Calculated data: Young's modulus, Debye temperature, elastic constant C33 and elastic constant C12 of 12 crystals that contain niobium. Method: MACE-MPA-0. Program: MACE.

```
crystal,structure,Young's modulus (GPa),elastic Debye temperature (K),C33 (GPa),C12 (GPa)
NbTe4,P4/mcc,64.6,208,73,31.82
NaLi3Nb4N8,R-3m,207.9,611,166,108.45
Na2Li2Ta3NbO12,R3,157.2,462,201,46.29
Ta2NbSiC2,P-3m1,170.9,347,223,120.98
TiTaNbCo9,P4mm,265.6,469,289,171.97
Ta2Nb2SiC3,R3m,251.8,441,307,163.05
ZrNbO4,R-3m,225.8,550,323,174.99
ZrTi2NbN4,R3m,329.3,665,381,173.13
Nb5VN6,P-6,226.2,502,461,242.53
NbWC,P4/nmm,344.8,465,464,223.98
Hf2NbC2N,P3m1,432.6,567,505,163.35
NbCrC2,P-6m2,299.6,620,533,218.35
```

The Young's modulus of Hf2NbC2N is 432.6 GPa, the highest here. The Young's modulus of NbTe4 is 64.6 GPa, the lowest here. Young's modulus and elastic constant C33 tend to rise together. Where the Young's modulus is higher, the elastic constant C33 is mostly higher. Compare TiTaNbCo9 with ZrNbO4. TiTaNbCo9 has the higher Young's modulus (265.6 GPa against 225.8 GPa), but its elastic constant C33 is lower (289 GPa against 323 GPa). Crystals that contain carbon number 5. On average their Young's modulus is 299.9 GPa. For the remaining crystals it is 210.9 GPa. Not every crystal here is known to be makeable. Some are only hypothetical.